Band gaps in a set of crystals that contain oxygen

This entry holds the band gaps of 15 crystals that contain oxygen, as calculated with G0W0@PBE in ABINIT. The crystal structures had been relaxed with PBE before these calculations. The mean atomic mass is not a calculated result. It follows directly from the formula.

```
crystal,structure,band gap (eV),mean atomic mass (u)
HfPbO4,Cmmm,1.73,74.9
Cu2Ag2SO,Cmm2,1.40,65.1
HfSnO4,Cmmm,3.69,60.2
Cu4SO,P-43m,1.30,50.4
HfTiO4,Cmmm,3.65,48.4
LiYSeO,P3m1,3.02,47.7
BaTiO3,Amm2,4.05,46.6
Y2O3,P6/mmm,3.35,45.2
HfSiO4,F-43m,6.92,45.1
GeO2,rutile,2.74,34.9
TiO2,Fd-3m,5.37,26.6
TiO2,P4_2/nmc,3.85,26.6
MgO,wurtzite,5.56,20.2
NaNO3,R3m,6.82,17.0
NaNO3,R32,7.22,17.0
```

In most pairs of crystals, the one with the higher mean atomic mass has the smaller band gap. The tendency does not hold for HfSnO4 and GeO2. Although HfSnO4 has the higher mean atomic mass, 60.2 u compared with 34.9 u, its band gap of 3.69 eV is larger than the 2.74 eV of GeO2. Although Y2O3 and HfSiO4 share nearly the same mean atomic mass (45.2 u, 45.1 u), they differ clearly in band gap (3.35 eV, 6.92 eV).